### Mean nearest-neighbour distance, minimum direct gap and effective hole mass computed for crystals that contain strontium

I calculated the mean nearest-neighbour distance, minimum direct gap and effective hole mass of 13 crystals that contain strontium with r2SCAN, using the unnamed plane-wave code, and the values are collected in the table below. The mean atomic mass is not something I calculated. It follows directly from the formula.

```
crystal    structure  mean atomic mass (u)  mean nearest-neighbour distance (Å)  minimum direct gap (eV)  hole mass (mₑ)
SrHf2PbO6       Imm2                    75                               2.1715                     4.17           1.847
SrCaCd4P4       C2/m                    70                               2.7076                     1.25           0.211
SrNb6O16        Amm2                    39                               1.9630                     2.87           2.533
SrPbO2         P-3m1                    82                               2.5678                     1.23           0.849
SrCaTe2       P4/mmm                    96                               3.2769                     2.07           0.365
Sr2YInTe5     Cmc2_1                   113                               2.9968                     1.27           0.469
Ba2Sr2P2O     I4/mmm                    75                               2.8125                     0.93           0.357
SrPbO3        P6_3mc                    69                               2.2288                     1.88           2.192
Ba3SrTe4       Pm-3m                   126                               3.4924                     2.04           0.415
Sr5TeSe4        I4/m                    88                               3.1140                     2.85           0.458
SrZn2O3         Immm                    44                               2.1033                     2.53           1.039
Sr6TiO8        Fm-3m                    47                               2.2863                     3.79           1.355
BaSrZr2O6       Cmmm                    50                               2.2267                     3.96           1.268
```

Of all the crystals here, SrNb6O16 has the largest effective hole mass, 2.533 mₑ, and SrCaCd4P4 the smallest effective hole mass, 0.211 mₑ. As far as I can see, effective hole mass tends to drop as mean nearest-neighbour distance rises in this set. I'd point out SrPbO3 and SrZn2O3 as a counterexample. SrPbO3 has a mean nearest-neighbour distance of 2.2288 Å and SrZn2O3 one of 2.1033 Å, while their effective hole masses are 2.192 mₑ and 1.039 mₑ, so the effective hole mass of SrPbO3 is larger. I averaged the effective hole mass separately: 1.430 mₑ for the 8 crystals that contain oxygen, and 0.384 mₑ for the rest.